Calculations with PBE in CP2K 2026.2 give the volume per atom, lattice parameter b, density and density of states near the Fermi level shown here. The set holds 16 crystals of space group Pm that contain ruthenium.

```
crystal,volume per atom (Å³),b (Å),density (g/cm³),DOS within 0.2 eV of the Fermi level (states/eV per atom)
Pt3RuSi2Ge2,15.778,3.63,11.7,0.233
NiPd2RuGe4,15.682,3.35,8.8,0.367
PdRu3SiGe3,15.160,3.14,9.0,0.484
Pd2PtRuSi4,14.821,3.40,8.7,0.402
PdRu3Si2Ge2,14.802,3.10,8.6,0.444
Al4NiPtRu2,14.571,2.89,8.0,0.563
PtRu3Si3Ge,14.460,3.10,9.4,0.489
PdRu3Si3Ge,14.386,3.08,8.2,0.514
NiPt2RuSi4,14.278,3.39,9.6,0.414
CoNi2RuGe4,14.105,3.24,8.4,0.432
NiPd2RuSi4,13.996,3.18,7.2,0.290
NbCo3Ru3Mo,13.298,4.27,10.4,0.917
TaCo3Ru3Mo,13.264,4.27,11.8,0.923
Ni2IrRuSi4,13.173,3.07,8.2,0.395
Co3Ru3WMo,13.038,4.24,12.1,0.746
TiCo3Ru3Mo,13.022,4.25,9.9,1.200
```

In most cases, the density is higher when the lattice parameter b is larger. This is a tendency, not a law. One exception is CoNi2RuGe4 compared with PtRu3Si3Ge. The lattice parameter b of CoNi2RuGe4 is larger (3.24 Å against 3.10 Å). Its density, 8.4 g/cm³, is still lower than the 9.4 g/cm³ of PtRu3Si3Ge. Of the crystals listed, 4 contain molybdenum. On average their lattice parameter b is 4.26 Å, against 3.21 Å for the rest. Volumes from PBE are usually slightly larger than measured ones. So the densities come out slightly too low.